The bulk modulus, volume per atom, Young's modulus and formation energy of 11 crystals of space group C2/m were calculated with PET-MAD-S 1.6. The program was UPET 0.3.1. The results are in the table.

```
crystal,bulk modulus (GPa),volume per atom (Å³),Young's modulus (GPa),formation energy (eV/atom)
Ca4AsPI2,34,30.420,53,-1.703
Ta2NbSi6,153,14.385,314,-0.399
ZnH8Br2N4,24,10.467,34,-0.386
Ac4AsPH4Br2,43,22.685,81,-1.452
Ti2Ag5F13,62,13.454,43,-2.432
HfTaMoC3,277,11.187,355,-0.620
Li3Zn2Bi2,33,20.284,35,-0.334
Hf4TiC5,221,12.076,418,-1.091
Mg5AlIn,45,21.986,62,-0.064
ZrHf2SnS8,45,23.511,70,-1.482
Zr4HfNb2N7,223,11.725,270,-1.728
```

Sort the crystals by Young's modulus. The bulk modulus then mostly grows as well. So a higher Young's modulus tends to mean a higher bulk modulus. Ac4AsPH4Br2 has a higher Young's modulus than Ti2Ag5F13 (81 GPa against 43 GPa). Yet its bulk modulus is lower: 43 GPa against 62 GPa. Hf4TiC5 has the highest Young's modulus in the table, 418 GPa. The lowest Young's modulus belongs to ZnH8Br2N4, with 34 GPa. Split the table in two. The 4 crystals that contain hafnium have a mean Young's modulus of 278 GPa. The rest have 89 GPa. Whether all of these crystals can be made is not shown by calculations of this kind. Some exist only on paper.